# Magnesium-doped crystals: substitution energy and distance to the site's neighbours

Below are 7 magnesium-doped crystals. Their substitution energy and distance to the site's neighbours come from calculations with rev-vdW-DF2 in VASP 6.6.1.

```
crystal     crystal structure                      defect  substitution energy (eV)  mean distance to neighbours (Å)
BiSb3Se6                  R3m  Mg-doped, cell of 30 atoms                      −1.6                           2.8039
Sb2S3                    C2/m  Mg-doped, cell of 30 atoms                      −1.5                           2.5007
Sc2Ge2Te5               P-3m1  Mg-doped, cell of 36 atoms                       1.7                           3.0285
Sc2Ge2S5                P-3m1  Mg-doped, cell of 36 atoms                       2.4                           2.7226
GeSb2Te2S2                R3m  Mg-doped, cell of 28 atoms                      −1.8                           2.8187
ScGe2SbTe5               P3m1  Mg-doped, cell of 36 atoms                       1.8                           3.0212
GeSb2Te4                  R3m  Mg-doped, cell of 28 atoms                      −1.5                           2.9808
```

The distance to the site's neighbours does not tell us much about the substitution energy in this table. There is no clear pattern. The mean distance to the site's neighbours is 2.9623 Å for the 4 crystals that contain tellurium. It is 2.6757 Å for the other crystals.

The defects carry no charge. Their energies count atoms as exchanged with the pure elements.